For 13 point defects in crystals that contain carbon I ran PET-OMAD-S calculations in UPET to get the maximum shift of a host atom and outward shift of the neighbours. The values are in the table.

| crystal | crystal structure | defect | max. shift of a host atom (Å) | mean outward shift of neighbours (Å) |
|---|---|---|---|---|
| Si9GeC4 | Cm | C vacancy (site 4 of 4), cell of 41 atoms | 1.422 | -0.218 |
| Si2GeC | P3m1 | C-on-Si antisite (3-fold site), cell of 36 atoms | 0.740 | -0.273 |
| Si7C | P-43m | Si-on-C antisite, cell of 32 atoms | 0.370 | 0.370 |
| Si3GeSnC3 | P3m1 | Si-on-C antisite (site 3 of 3), cell of 32 atoms | 0.295 | 0.228 |
| TiSiC2 | P3m1 | C-on-Si antisite (site 1 of 2), cell of 32 atoms | 0.238 | -0.224 |
| Zr2HfAlC4 | Pmmm | C vacancy (next to 2 Al, 2 Hf and 2 Zr), cell of 31 atoms | 0.231 | 0.155 |
| HfTiCN | R3m | C vacancy, cell of 63 atoms | 0.128 | 0.096 |
| ZrHfC2 | R-3m | Hf vacancy, cell of 27 atoms | 0.127 | 0.125 |
| Si5Ge2C3 | R3m | Ge-on-Si antisite (site 1 of 5), cell of 30 atoms | 0.111 | 0.067 |
| Nb2AlC | P6_3/mmc | Al vacancy, −0.75% biaxial strain in the (0001) plane, cell of 31 atoms | 0.065 | -0.013 |
| Hf5CN4 | R-3m | N vacancy (site 2 of 2), cell of 29 atoms | 0.061 | 0.036 |
| ZrWC2 | R-3m | Zr-on-W antisite, cell of 28 atoms | 0.061 | 0.056 |
| ZrTiCN | R3m | N-on-C antisite, cell of 28 atoms | 0.026 | 0.013 |

The outward shift of the neighbours runs from -0.273 Å for the C-on-Si antisite in Si2GeC up to 0.370 Å for the Si-on-C antisite in Si7C. I find no clear relation between the maximum shift of a host atom and the outward shift of the neighbours in this table.